Each row of the table is one of 7 crystals of space group P4/mmm, and the columns give the basal-plane thermal expansion coefficient at 300 K and formation energy. All values come from calculations with PBEsol, run in VASP 6.6.1.

```
crystal   basal-plane thermal expansion coefficient at 300 K (×10⁻⁶/K)  formation energy (eV/atom)
Cd3SnTe4                                                         23.04                       −0.27
Cd3SnSe4                                                         21.67                       −0.46
Cd3SnS4                                                          20.63                       −0.51
TiVC2                                                             6.84                       −0.71
Ti2CN                                                             6.24                       −1.46
Hf2CN                                                             5.68                       −1.57
TiTaC2                                                            5.31                       −0.86
```

Looking at the formation energy and the basal-plane thermal expansion coefficient at 300 K side by side, the two tend to rise together. Not every pair follows the trend. TiTaC2, whose formation energy is higher than that of Ti2CN (−0.86 eV/atom versus −1.46 eV/atom), has a basal-plane thermal expansion coefficient at 300 K of 5.31 ×10⁻⁶/K, which is smaller than the 6.24 ×10⁻⁶/K found for Ti2CN.

Of all crystals in the table, Cd3SnTe4 has the largest basal-plane thermal expansion coefficient at 300 K (23.04 ×10⁻⁶/K) and TiTaC2 the smallest (5.31 ×10⁻⁶/K). The basal-plane thermal expansion coefficient at 300 K increases step by step along Cd3SnS4 20.63 ×10⁻⁶/K, Cd3SnSe4 21.67 ×10⁻⁶/K, Cd3SnTe4 23.04 ×10⁻⁶/K, where one element is exchanged for the one below it in the same group. Averaged over the 3 crystals that contain cadmium, the basal-plane thermal expansion coefficient at 300 K is 21.78 ×10⁻⁶/K. For the remaining crystals the mean is 6.02 ×10⁻⁶/K.